# Crystals that contain tin: band gaps

This table holds calculated band gaps of 14 crystals that contain tin. Method: PBEsol, program: GPAW with local orbitals. The structures used here are r2SCAN relaxations. The mean atomic mass follows directly from the composition and was not calculated.

| crystal | mean atomic mass (u) | band gap (eV) |
|---|---|---|
| Hg2SnTe2Se (P-3m1) | 142 | 0.0 |
| CsSnI3 (cubic perovskite) | 126 | 0.3 |
| Ge2SnPb (Cm) | 118 | 0.0 |
| SnPbSeS (P4/mmm) | 109 | 0.0 |
| CsSnIBr2 (P4/mmm) | 108 | 0.3 |
| Cu5AgSn6 (P-3m1) | 95 | 0.0 |
| K2GeSnBr6 (Pm) | 75 | 2.6 |
| SiSn (zinc blende) | 73 | 0.5 |
| Si2Sn2Se7S (P1) | 73 | 1.6 |
| Be2SiSnSbAs3 (P1) | 64 | 0.3 |
| ZnSnN2 (Pna2_1) | 53 | 0.2 |
| ZrSnO4 (P2_1/c) | 46 | 2.4 |
| Zr2SiSnO8 (Imm2) | 38 | 2.2 |
| Si2GeSnO8 (C2) | 31 | 3.4 |

Crystals with a larger band gap mostly have a lower mean atomic mass. An exception: CsSnI3 has a larger band gap than Cu5AgSn6 (0.3 eV against 0.0 eV), while its mean atomic mass is higher (126 u against 95 u). Among the 3 crystals that contain oxygen, the mean band gap is 2.7 eV. Among the others it is 0.5 eV. Not every crystal here is known to be makeable. Calculations of this kind cannot settle that, and some of these crystals exist only on paper.